This table gives the densities of states at the Fermi level of 6 crystals of space group R-3m. The figures were calculated, using PBE within FLEUR MaX-R8.1. The geometries used here come from an earlier relaxation with PBEsol. The mean atomic mass is simply read off from the formula of each crystal, not obtained from the calculations.

| crystal | DOS at the Fermi level (states/eV per atom) | mean atomic mass (u) |
|---|---|---|
| In2CS | 0.244 | 68.4 |
| Al2BiP | 0.407 | 73.5 |
| Ga2TeS | 0.423 | 74.8 |
| In2TeS | 0.508 | 97.3 |
| Ga3Sn5 | 0.432 | 100.3 |
| Hg2TeS | 0.549 | 140.2 |

There is a tendency, rather than a strict rule, for a higher density of states at the Fermi level to accompany a higher mean atomic mass. Compare In2TeS with Ga3Sn5. The density of states at the Fermi level is 0.508 states/eV per atom for In2TeS and 0.432 states/eV per atom for Ga3Sn5, so In2TeS has the higher density of states at the Fermi level, but its mean atomic mass is lower: 97.3 u against 100.3 u. The density of states at the Fermi level ranges from 0.244 states/eV per atom for In2CS up to 0.549 states/eV per atom for Hg2TeS. The 3 crystals that contain tellurium have a mean density of states at the Fermi level of 0.493 states/eV per atom, the others a mean of 0.361 states/eV per atom.